Table of minimum direct gap and effective electron mass for crystals of three elements

This entry holds the minimum direct gap and effective electron mass of 13 crystals of three elements, as calculated with PBEsol in VASP 6.6.1.

| crystal | structure | minimum direct gap (eV) | electron mass (mₑ) |
|---|---|---|---|
| Zn4Te3Se | P-43m | 1.02 | 0.09 |
| Cd4SeS3 | P-43m | 0.84 | 0.09 |
| GeSnS2 | Pm | 0.83 | 0.20 |
| SrSnO3 | cubic perovskite | 2.16 | 0.20 |
| Li2Sn2O5 | Ccc2 | 1.95 | 0.41 |
| BaBe2N2 | I4/mcm | 1.30 | 0.45 |
| MgZrN2 | Ima2 | 0.35 | 0.49 |
| Si4PbC5 | P3m1 | 1.06 | 0.53 |
| In2PO5 | P-1 | 2.49 | 0.61 |
| KTcS4 | I4_1/a | 0.54 | 0.69 |
| HfCu2Se3 | C2/m | 0.56 | 0.89 |
| MoSO6 | P42_12 | 0.33 | 0.93 |
| TiGeO4 | P312 | 4.08 | 1.82 |

Knowing the minimum direct gap of a crystal here says little about its effective electron mass.